The table that follows reports the density and lattice parameter a of 13 crystals with the antifluorite structure, each calculated with SevenNet-0 in SevenNet.

| crystal | density (g/cm³) | a (Å) |
|---|---|---|
| Li2O | 1.96 | 4.659 |
| Cu2O | 6.82 | 5.185 |
| Li2S | 1.63 | 5.722 |
| Ti2Ni | 5.12 | 5.853 |
| Ta2Ni | 13.42 | 5.927 |
| Al2Au | 7.47 | 6.064 |
| Ga2Au | 9.33 | 6.211 |
| K2O | 2.31 | 6.470 |
| In2Pt | 10.34 | 6.487 |
| Li2Te | 3.41 | 6.505 |
| In2Au | 9.46 | 6.690 |
| Rb2O | 3.85 | 6.856 |
| K2Se | 2.24 | 7.753 |

The largest lattice parameter a in the table belongs to K2Se (7.753 Å), and the smallest belongs to Li2O (4.659 Å). The data give no clear sign that the density depends on the lattice parameter a in this set.

The lattice parameter a grows steadily along Al2Au 6.064 Å, Ga2Au 6.211 Å, In2Au 6.690 Å, in which only one element changes, each time to the next member down its group. For the 3 crystals that contain lithium, the mean lattice parameter a comes to 5.629 Å, against 6.350 Å for all others.